Density of states near the Fermi level and Fermi velocity of crystals of space group P4/mmm from calculation

The density of states near the Fermi level and Fermi velocity in this table belong to 19 crystals of space group P4/mmm and result from calculations with revPBE in FLEUR. The crystal structures were relaxed with PBEsol before these calculations. The mean atomic mass is not a result of the calculations. It follows directly from the formula.

```
crystal	mean atomic mass (u)	DOS within 0.2 eV of the Fermi level (states/eV per atom)	mean Fermi velocity (×10⁵ m/s)
NaCaO2	24	1.62	1.0
Co2NiRu	69	1.32	2.8
CoPd	83	1.18	3.2
TiNbRu2	86	0.75	3.5
PdRh	105	1.75	3.5
NiRu	80	1.31	3.9
NiRuGe2	76	0.50	4.3
TiGa2Ag	74	0.44	4.9
ZrCrN2	43	0.34	5.9
Al2SbP	52	0.47	6.1
Ti2CN	30	0.31	6.1
RuW	142	0.96	6.2
RuMo	99	1.03	6.2
NaPbO2	66	0.18	7.7
Ga2SbP	73	0.53	8.1
TaNbC2	74	0.34	8.7
ZrHfN2	74	0.30	10.4
InAg2Sn	112	0.32	11.6
InAg	111	0.33	12.0
```

The density of states near the Fermi level ranges from 0.18 states/eV per atom for NaPbO2 up to 1.75 states/eV per atom for PdRh. As the Fermi velocity rises, the density of states near the Fermi level tends to fall. RuW and TiGa2Ag go against the tendency. The Fermi velocity of RuW is higher (6.2 ×10⁵ m/s, compared with 4.9 ×10⁵ m/s), and still its density of states near the Fermi level is higher: 0.96 states/eV per atom compared with 0.44 states/eV per atom. Another exception appears for Ga2SbP and ZrCrN2. The Fermi velocity of Ga2SbP is higher than that of ZrCrN2, at 8.1 ×10⁵ m/s versus 5.9 ×10⁵ m/s, but Ga2SbP has a higher density of states near the Fermi level: 0.53 states/eV per atom compared with 0.34 states/eV per atom. Averaged over the 3 crystals that contain nitrogen, the density of states near the Fermi level comes to 0.32 states/eV per atom. The other crystals give a mean of 0.81 states/eV per atom. A similar Fermi velocity does not guarantee a similar density of states near the Fermi level: Ti2CN and RuMo have 6.1 ×10⁵ m/s and 6.2 ×10⁵ m/s, but 0.31 states/eV per atom and 1.03 states/eV per atom.